Computed band gap, mean nearest-neighbour distance and formation energy for crystals of space group Cm

All values of band gap, mean nearest-neighbour distance and formation energy in the table refer to 13 crystals of space group Cm and were computed with SIESTA 5.4.2 at the AM05 level.

```
crystal     band gap (eV)  mean nearest-neighbour distance (Å)  formation energy (eV/atom)
HfNb2GeO8           1.198                                 1.94                       -2.56
HfGeSn2O8           1.590                                 2.00                       -1.93
MgZn2O3             1.464                                 1.98                       -1.80
Ti4SN4O             1.779                                 1.91                       -1.68
AlGa2N3             2.591                                 1.92                       -0.93
CoNiPt6Si8          0.000                                 2.36                       -0.71
Cd3TeSeS            0.586                                 2.61                       -0.50
Al2GaAsP2           1.378                                 2.39                       -0.44
AlGa2P3             1.480                                 2.37                       -0.43
In2Ag2Bi            0.000                                 3.00                        0.07
Cu6Te5Se            0.000                                 2.52                        0.15
SiGe4C              0.000                                 2.18                        0.39
Si7Pb9              0.000                                 2.65                        0.43
```

- A mean band gap of 0.000 eV is found for the 3 crystals that contain silicon, against 1.207 eV for the remaining crystals.
- A smaller mean nearest-neighbour distance is mostly found in crystals whose band gap is larger.
- For Cd3TeSeS and CoNiPt6Si8 the tendency does not hold. With 0.586 eV, the band gap of Cd3TeSeS is larger than the 0.000 eV of CoNiPt6Si8, yet its mean nearest-neighbour distance, 2.61 Å, is larger than 2.36 Å.